# Refractive index and minimum direct gap of crystals that contain hafnium

This table covers 15 crystals that contain hafnium. For each one it gives the refractive index and minimum direct gap. We calculated these with PBEsol, using Quantum ESPRESSO.

```
crystal           structure  long-wavelength refractive index  minimum direct gap (eV)
SrHfO3     cubic perovskite                              2.09                      4.1
Sr2ZrHfO6             Fm-3m                              2.12                      3.5
HfO2                   Pbcn                              2.15                      4.7
Hf3SnO8               P-4m2                              2.26                      2.6
ZrHf3O8               P-4m2                              2.27                      4.4
ZrHfO4                 Pmmn                              2.30                      4.2
HfSi5N8                 I-4                              2.30                      3.5
ZrHf2TiO8             P-42m                              2.36                      3.4
HfNF           half-Heusler                              2.44                      4.2
HfBN2Cl               I-4m2                              2.45                      3.2
HfSi5N8                R-3m                              2.50                      1.8
HfSi4GeN8             F-43m                              2.53                      3.2
Hf5GeN8                  Pm                              2.56                      1.3
CaHfN2               P4/nmm                              2.58                      1.8
HfSiGe4N8               R3m                              2.71                      1.9
```

HfSiGe4N8 has the highest refractive index in the table, at 2.71. SrHfO3 has the lowest refractive index, at 2.09. The minimum direct gap and the refractive index tend to move in opposite directions. A crystal with a larger minimum direct gap usually has a lower refractive index. HfNF and Hf3SnO8 go against this trend. The minimum direct gap of HfNF is larger (4.2 eV against 2.6 eV). But its refractive index is higher (2.44 against 2.26).